Crystals that contain aluminium compared by maximum atomic spin moments

Calculations with HSE06, run in the unnamed plane-wave code, supplied the maximum atomic spin moments of the 6 crystals that contain aluminium collected in the table below. The mean atomic mass does not come from the calculations at all but simply from the composition in the formula.

| crystal | structure | mean atomic mass (u) | max. spin moment of an atom (μB) |
|---|---|---|---|
| Al2CoPd6 | Cm | 83.5 | 2.562 |
| AlFeAu2O4 | R-3m | 67.6 | 4.148 |
| AlFe2Sn | Heusler | 64.3 | 2.698 |
| AlNi7 | I4/mmm | 54.7 | 1.004 |
| AlNi3 | Cu3Au type | 50.8 | 0.522 |
| V2Zn3Al3 | C222 | 47.4 | 1.820 |

Broadly speaking, a larger maximum atomic spin moment goes hand in hand with a higher mean atomic mass in this table. The trend does not always hold. AlFeAu2O4 has a larger maximum atomic spin moment than Al2CoPd6 (4.148 μB against 2.562 μB), yet its mean atomic mass is lower: 67.6 u compared with 83.5 u. AlNi3 has the smallest maximum atomic spin moment in the table (0.522 μB), and AlFeAu2O4 the largest (4.148 μB).